# Band gap and electron affinity in a set of films that contain nitrogen

We calculated the band gap and electron affinity of 13 films that contain nitrogen with HSE06 in VASP 6.6.1, and the table collects the results. The geometries come from an earlier relaxation with PBEsol.

\begin{tabular}{lrrrr}
\hline
crystal & crystal structure & film & band gap (eV) & electron affinity (eV) \\
\hline
InN(11-20) & wurtzite & 5.3 Å & 1.30 & 4.580 \\
Ga2PN(100) & Pmn2\_1 & 7.0 Å & 2.95 & 3.210 \\
ScAlN2(010) & C2/m & 4.5 Å & 1.26 & 2.970 \\
AlN(110) & zinc blende & 6.2 Å & 3.72 & 2.896 \\
ScGaN2(11-20) & P3m1 & 8.4 Å & 2.91 & 2.095 \\
ScInN2(010) & – & 9 Å, Sc at the surface & 2.41 & 2.242 \\
ZrNF(110) & half-Heusler & 9.1 Å & 4.07 & 1.470 \\
BN(10-10) & wurtzite & 11.0 Å & 5.25 & 2.034 \\
B2PN(11-20) & R3m & 5.8 Å & 2.03 & 3.851 \\
AlBN2(010) & Pmc2\_1 & 10.0 Å & 3.13 & 2.856 \\
CdCN2(110) & I-42d & 6.9 Å & 3.82 & 2.918 \\
Zn2NCl(010) & Pna2\_1 & 10.9 Å & 3.41 & 3.609 \\
Ga4SbAsN2(11-20) & – & 7 Å, Sb at the surface & 1.21 & 3.863 \\
\hline
\end{tabular}

The largest band gap belongs to BN(10-10), at 5.25 eV. The smallest belongs to Ga4SbAsN2(11-20), at 1.21 eV. Crystals with a larger band gap mostly have a smaller electron affinity. For CdCN2(110) and ScGaN2(11-20), the band gap is 3.82 eV and 2.91 eV, and the electron affinity is 2.918 eV and 2.095 eV. Here the crystal with the larger band gap has the larger electron affinity, against the tendency. Another exception is Zn2NCl(010) compared with ScInN2(010). Although Zn2NCl(010) has the larger band gap, 3.41 eV against 2.41 eV for ScInN2(010), it has a larger electron affinity: 3.609 eV against 2.242 eV.